## Computed density of states near the Fermi level, mean nearest-neighbour distance and formation energy of crystals of space group Pm-3m

The density of states near the Fermi level, mean nearest-neighbour distance and formation energy of 10 crystals of space group Pm-3m, calculated at the r2SCAN level with VASP, are listed in the table.

```
crystal  DOS within 0.2 eV of the Fermi level (states/eV per atom)  mean nearest-neighbour distance (Å)  formation energy (eV/atom)
YC6                                                           0.29                               1.5388                       2.074
Ti3CrN4                                                       0.39                               2.1109                      -1.670
Ta3VC4                                                        0.42                               2.2045                      -0.666
Ta4CN3                                                        0.41                               2.2100                      -0.916
Hf3NbN4                                                       0.39                               2.2440                      -1.784
Hf3InN4                                                       0.29                               2.2844                      -1.341
Zr3TiC4                                                       0.11                               2.3172                      -0.997
Zr3TaC4                                                       0.18                               2.3211                      -1.001
Sc3AlC                                                        0.13                               2.4415                      -0.727
La3ScN                                                        1.03                               2.8041                      -0.601
```

For the crystals considered here, formation energy and density of states near the Fermi level vary largely independently of each other. With 2.074 eV/atom, the formation energy of YC6 is the highest in the set. The lowest formation energy, -1.784 eV/atom, is calculated for Hf3NbN4.